**Bulk modulus, mean nearest-neighbour distance and elastic constant C13 in crystals of space group I-4m2, calculated values**

The table holds 12 crystals of space group I-4m2. It lists their bulk modulus, mean nearest-neighbour distance and elastic constant C13. GPAW was used to compute these with PBE.

```
crystal     bulk modulus (GPa)  mean nearest-neighbour distance (Å)  C13 (GPa)
SiGeO4                  200.25                               1.8143        139
AlIn2N3                 145.01                               2.0552        119
In2BP3                   78.90                               2.3278         58
MgZn2Se2S                56.28                               2.4509         46
Zn2CdSe2S                56.35                               2.4683         47
AlIn2P3                  67.38                               2.4852         51
AlIn2As3                 54.83                               2.5831         41
ZnCd2Se3                 49.02                               2.5879         42
In3AsP2                  56.75                               2.5972         44
Al2GaSb2As               53.50                               2.6020         38
BaCuRuAs2                66.23                               2.6577         52
MgCd2Te3                 35.29                               2.8352         30
```

SiGeO4 has the highest bulk modulus in the table, at 200.25 GPa. MgCd2Te3 has the lowest, at 35.29 GPa. Crystals with a higher bulk modulus mostly have a higher elastic constant C13 as well. This is a tendency, not a strict rule. An exception: AlIn2P3 has a bulk modulus of 67.38 GPa, above the 66.23 GPa of BaCuRuAs2. Its elastic constant C13, 51 GPa, is lower than the 52 GPa of BaCuRuAs2.